Computed volume per atom, maximum atomic spin moment and formation energy, crystals of three elements

VASP was used with PBE to calculate the volume per atom, maximum atomic spin moment and formation energy of the 6 crystals of three elements tabulated below.

```
crystal,structure,volume per atom (Å³),max. spin moment of an atom (μB),formation energy (eV/atom)
ScAlFe,Amm2,15.99,1.9,-0.40
LuCo4Ge2,P4_2/mnm,13.63,0.1,-0.38
HfCr6Ge6,P6/mmm,14.03,0.0,-0.16
LuV4Sn2,Pnnm,18.79,0.5,-0.03
FeAs2P2,C2/c,16.67,0.0,-0.13
Nb7Ni6B8,P6/m,10.97,0.0,-0.55
```

- Of the crystals listed, Nb7Ni6B8 has the lowest formation energy (-0.55 eV/atom) and LuV4Sn2 the highest (-0.03 eV/atom).
- In most cases, the entries with a higher formation energy are also those with a larger volume per atom.
- The trend does not hold for LuCo4Ge2 and ScAlFe. Although LuCo4Ge2 has the higher formation energy of the two (-0.38 eV/atom versus -0.40 eV/atom), its volume per atom of 13.63 Å³ is smaller than that of ScAlFe (15.99 Å³).